## Crystals that contain cobalt, computed elastic constant C44, shear modulus and transverse speed of sound

Below are the elastic constant C44, shear modulus and transverse speed of sound of 7 crystals that contain cobalt, each obtained from an EAM calculation in LAMMPS.

| crystal | structure | C44 (GPa) | shear modulus (GPa) | transverse speed of sound (km/s) |
|---|---|---|---|---|
| FeCo2Pd | P4mm | 98.53 | 51.20 | 2.3 |
| Ti3Co4 | I4/mmm | 90.88 | 42.61 | 2.5 |
| CoCu3 | I4/mmm | 86.65 | 55.58 | 2.5 |
| ZrCo2 | cubic Laves | 76.33 | 64.02 | 2.8 |
| Fe6CoPt | R-3m | 73.75 | 86.14 | 2.9 |
| Fe5Co4Ni | R-3m | 55.74 | 63.01 | 2.7 |
| Co5Ni4Ag | P3m1 | 46.86 | 56.95 | 2.5 |

A higher shear modulus mostly goes with a higher transverse speed of sound in this table. FeCo2Pd has a higher shear modulus than Ti3Co4 (51.20 GPa against 42.61 GPa). Its transverse speed of sound is nevertheless lower: 2.3 km/s against 2.5 km/s. Fe6CoPt has the highest transverse speed of sound in the table (2.9 km/s), and FeCo2Pd has the lowest transverse speed of sound (2.3 km/s).